This section reports the band gaps of 12 crystals that contain silver. The values were calculated with GPAW, using HSE06@PBE. The geometries were taken from an earlier relaxation with PBE. Unlike the other columns, the mean atomic mass is obtained directly from the composition.

| crystal | band gap (eV) | mean atomic mass (u) |
|---|---|---|
| InAgSeS (I2_12_12_1) | 1.047 | 83.43 |
| K4AgAuBi2 (C2/m) | 1.319 | 109.90 |
| BaAg2Se2 (I4/mmm) | 1.355 | 102.20 |
| Ag2IBr (Imma) | 1.743 | 105.64 |
| KAgBr2 (P4/mmm) | 1.758 | 76.69 |
| Li2AgH3 (C2/m) | 1.792 | 20.80 |
| Ag2BrCl (R-3m) | 2.080 | 82.77 |
| KAgPdBr4 (Pmmm) | 2.096 | 81.86 |
| Ag10P2S8ICl3 (Cm) | 2.364 | 67.93 |
| Ag5PS4Cl2 (Amm2) | 2.492 | 64.12 |
| Na3Ag2F5 (Immm) | 2.835 | 37.97 |
| LaAgO2 (R-3m) | 4.187 | 69.69 |

An inverse relation between band gap and mean atomic mass is observed: a larger band gap mostly goes with a lower mean atomic mass. This does not hold for LaAgO2 compared with Li2AgH3. With a larger band gap, 4.187 eV versus 1.792 eV, LaAgO2 nonetheless has a higher mean atomic mass, 69.69 u versus 20.80 u. A further exception is found for Ag2IBr and InAgSeS: Ag2IBr has the larger band gap (1.743 eV against 1.047 eV), yet its mean atomic mass is higher than that of InAgSeS (105.64 u against 83.43 u). The band gaps range from 1.047 eV for InAgSeS to 4.187 eV for LaAgO2.